Volume per atom, band gap and elastic constant C44 for crystals of four elements

Here are volume per atom, band gap and elastic constant C44 for 14 crystals of four elements. The calculations used PBEsol and were carried out in VASP.

| crystal | volume per atom (Å³) | band gap (eV) | C44 (GPa) |
|---|---|---|---|
| MgZnSi2O6 (R3) | 8.94 | 4.54 | 66.1 |
| TiRuCN (P4/mmm) | 9.65 | 0.00 | 119.0 |
| Sc3Al3InN7 (I4mm) | 10.33 | 0.18 | 175.5 |
| KLuSn2O6 (P4/mmm) | 12.89 | 1.41 | 72.9 |
| GaInBi2O6 (P-6m2) | 14.35 | 1.28 | 67.6 |
| Li5HfAs2N (P4/mmm) | 14.60 | 0.00 | 42.6 |
| MgZrGaRu (F-43m) | 16.60 | 0.00 | 69.4 |
| Al2InP2N (I-4m2) | 17.63 | 0.32 | 51.1 |
| Mg3Pb2As2O2 (I4/mmm) | 18.25 | 0.00 | 42.4 |
| CaLi4MgSi2 (R3m) | 18.26 | 0.00 | 21.6 |
| CaHfZnIr (F-43m) | 18.30 | 0.00 | 36.0 |
| RbAg2PS4 (I-42m) | 22.41 | 1.15 | 12.5 |
| Zn2Cd3TeS4 (I-4m2) | 24.04 | 0.36 | 21.4 |
| ZnCd2HgTe4 (P-4m2) | 32.68 | 0.29 | 21.9 |

A higher elastic constant C44 tends to go with a smaller volume per atom. KLuSn2O6 and MgZnSi2O6 run against this tendency. The elastic constant C44 of KLuSn2O6 is higher, at 72.9 GPa against 66.1 GPa. Yet its volume per atom is larger, at 12.89 Å³ against 8.94 Å³. The elastic constant C44 ranges from 12.5 GPa for RbAg2PS4 to 175.5 GPa for Sc3Al3InN7.